**Density, Debye temperature, shear modulus and volume per atom of crystals of space group P4mm**

Calculated values of density, Debye temperature, shear modulus and volume per atom for 11 crystals of space group P4mm follow. Method: SevenNet-l3i5, program: SevenNet.

```
crystal     density (g/cm³)  elastic Debye temperature (K)  shear modulus (GPa)  volume per atom (Å³)
TaNb2Ru2W             12.63                            200                28.70                  16.5
MoTeO6                 4.64                            630               100.05                  14.3
CoNiCu3Pt             11.35                            298                47.67                  12.3
WSeO6                  5.49                            427                52.19                  13.6
Ti2SnPb3O9             7.47                            224                19.76                  14.5
NiCu2Ir               12.53                            306                56.72                  12.5
Ba2CoNiSe4             5.95                            190                16.33                  24.7
TiVMnFe                6.94                            337                37.36                  12.5
TiPbTeO2               6.86                            218                21.54                  20.1
CsRbClF                3.18                            112                 3.83                  35.6
MnFeCo3Ni3             8.80                            449                80.14                  10.9
```

The Debye temperature ranges from 112 K for CsRbClF to 630 K for MoTeO6. A higher shear modulus tends to go with a higher Debye temperature in this set. Counterexample: TaNb2Ru2W, shear modulus 28.70 GPa, Debye temperature 200 K, against Ti2SnPb3O9, shear modulus 19.76 GPa, Debye temperature 224 K. The shear modulus is higher for TaNb2Ru2W, the Debye temperature lower.